Each row of the table belongs to one of 8 crystals that contain magnesium and shows its Poisson's ratio, Debye temperature, longitudinal speed of sound and formation energy, as VASP 6.6.1 calculates them with PBE.

| crystal | Poisson's ratio | elastic Debye temperature (K) | longitudinal speed of sound (km/s) | formation energy (eV/atom) |
|---|---|---|---|---|
| Mg2ZnCdO4 (R3m) | 0.29 | 534.07 | 6.5 | -1.91 |
| Mg5ZnO6 (Cmmm) | 0.22 | 799.21 | 8.6 | -2.49 |
| BaNa2MgPNO8 (P3) | 0.27 | 465.08 | 5.8 | -1.91 |
| Mg3TeSeS (P3m1) | 0.34 | 247.89 | 4.5 | -1.14 |
| Mg4HgTe5 (Imm2) | 0.34 | 171.86 | 3.4 | -0.73 |
| LaMg (CsCl type) | 0.25 | 230.60 | 3.8 | -0.12 |
| MgZn5O6 (P31m) | 0.35 | 417.80 | 6.0 | -1.65 |
| MgZnCdO3 (P3m1) | 0.37 | 342.74 | 5.4 | -1.64 |

The formation energy ranges from -2.49 eV/atom for Mg5ZnO6 to -0.12 eV/atom for LaMg. Crystals with a higher Debye temperature mostly have a lower formation energy. LaMg runs against this tendency: its Debye temperature is higher than that of Mg4HgTe5 (230.60 K against 171.86 K), yet its formation energy is higher (-0.12 eV/atom against -0.73 eV/atom). Splitting the table, we find a mean formation energy of -1.92 eV/atom for the 5 crystals that contain oxygen and of -0.66 eV/atom for all others.